For 13 crystals that contain arsenic, we calculated the density, volume per atom and formation energy with PBE+D4, using CP2K. The results are collected in the table that follows. One column is different in kind: the mean atomic mass is simply worked out from the formula of each crystal.

\begin{tabular}{lrrrrr}
\hline
crystal & structure & density (g/cm³) & volume per atom (Å³) & mean atomic mass (u) & formation energy (eV/atom) \\
\hline
Al3Ga2InAs2P4 & Cm & 3.834 & 21.98 & 50.7 & -0.4126 \\
Al3GaAs3P & Amm2 & 3.796 & 22.22 & 50.8 & -0.4386 \\
Al7GaAs8 & Pm & 3.886 & 22.92 & 53.6 & -0.4196 \\
Al2BSb2As & P3m1 & 4.434 & 23.92 & 63.9 & 0.2828 \\
RbLaAl2As2 & Pm & 3.637 & 32.58 & 71.4 & -0.3907 \\
Ga7InAs7P & Cm & 5.157 & 23.31 & 72.4 & -0.2798 \\
AlGa2SbAs2 & Imm2 & 4.865 & 24.92 & 73.0 & -0.2322 \\
GaIn2As2N & I-4m2 & 5.810 & 22.06 & 77.2 & -0.0412 \\
GaIn2As3 & P3m1 & 5.416 & 26.78 & 87.4 & -0.1849 \\
GaIn7As8 & Pm & 5.441 & 28.09 & 92.1 & -0.1862 \\
GaIn2SbAs2 & I-4m2 & 5.489 & 28.79 & 95.2 & -0.1256 \\
Ga5In2Sb5As2 & Cm & 5.517 & 28.74 & 95.5 & -0.1086 \\
GaIn6Sb2As5 & R3m & 5.485 & 29.77 & 98.3 & -0.1176 \\
\hline
\end{tabular}

As a rule of thumb, the density follows the formation energy here. A crystal whose formation energy is higher mostly has a density that is higher. The tendency does not hold everywhere. Compared with GaIn7As8, Al2BSb2As has a higher formation energy (0.2828 eV/atom against -0.1862 eV/atom) but a lower density (4.434 g/cm³ against 5.441 g/cm³). Of the crystals in the table, 5 contain antimony. Their mean formation energy is -0.0602 eV/atom, against -0.2942 eV/atom for the others. The highest formation energy belongs to Al2BSb2As (0.2828 eV/atom), while Al3GaAs3P has the lowest (-0.4386 eV/atom).